## Table of mean nearest-neighbour distance, surface energy and band gap for films with (110) faces

The table lists the mean nearest-neighbour distance, surface energy and band gap of 6 films with (110) faces, calculated with PBE+D3 in CP2K.

```json
[
  {"crystal": "Cd2As2O7(110)", "crystal structure": "C2/m", "film": "16.7 Å", "mean nearest-neighbour distance (Å)": 1.81, "surface energy (J/m²)": 0.57, "band gap (eV)": 1.7},
  {"crystal": "ZnCl2(110)", "crystal structure": "I-42d", "film": "7.8 Å", "mean nearest-neighbour distance (Å)": 2.23, "surface energy (J/m²)": 0.34, "band gap (eV)": 3.6},
  {"crystal": "CdO(110)", "crystal structure": "rock salt", "film": "6.7 Å", "mean nearest-neighbour distance (Å)": 2.28, "surface energy (J/m²)": 1.43, "band gap (eV)": 0.0},
  {"crystal": "GaCuSe2(110)", "crystal structure": "I-42d", "film": "4.0 Å", "mean nearest-neighbour distance (Å)": 2.37, "surface energy (J/m²)": 0.51, "band gap (eV)": 1.7},
  {"crystal": "LuSe(110)", "crystal structure": "rock salt", "film": "8.0 Å", "mean nearest-neighbour distance (Å)": 2.79, "surface energy (J/m²)": 1.09, "band gap (eV)": 0.0},
  {"crystal": "BaTe(110)", "crystal structure": "rock salt", "film": "5.0 Å", "mean nearest-neighbour distance (Å)": 3.31, "surface energy (J/m²)": 0.54, "band gap (eV)": 2.1}
]
```

In this table, the band gap tends to fall as the surface energy rises. Against this tendency, BaTe(110) combines a higher surface energy than GaCuSe2(110) (0.54 J/m² against 0.51 J/m²) with a band gap that is larger (2.1 eV against 1.7 eV).